## Table of shear modulus, bulk modulus and lattice parameter a for crystals with the half-Heusler structure that contain silicon

This entry recorded the shear modulus, bulk modulus and lattice parameter a of 9 crystals with the half-Heusler structure that contain silicon. All values were calculated at the PET-OMat-S level with UPET 0.3.1.

\begin{tabular}{lrrr}
\hline
crystal & shear modulus (GPa) & bulk modulus (GPa) & a (Å) \\
\hline
HfVSi & 14 & 79.74 & 6.1124 \\
MnAuSi & 24 & 98.35 & 6.0084 \\
NiCuSi & 13 & 146.55 & 5.4304 \\
VNiSi & 72 & 157.98 & 5.4697 \\
VIrSi & 73 & 176.44 & 5.7503 \\
NiPtSi & 41 & 182.85 & 5.6129 \\
VCoSi & 96 & 190.35 & 5.4204 \\
TaIrSi & 75 & 205.35 & 5.9520 \\
PtIrSi & 85 & 224.02 & 5.6810 \\
\hline
\end{tabular}

The bulk modulus ranged from 79.74 GPa for HfVSi to 224.02 GPa for PtIrSi. A higher bulk modulus mostly went together with a higher shear modulus.

Compared with HfVSi, NiCuSi had a higher bulk modulus, 146.55 GPa against 79.74 GPa, but a lower shear modulus, 13 GPa against 14 GPa, contrary to the tendency. Averaged over the 3 crystals that contain iridium, the bulk modulus was 201.94 GPa, and over the rest 142.64 GPa.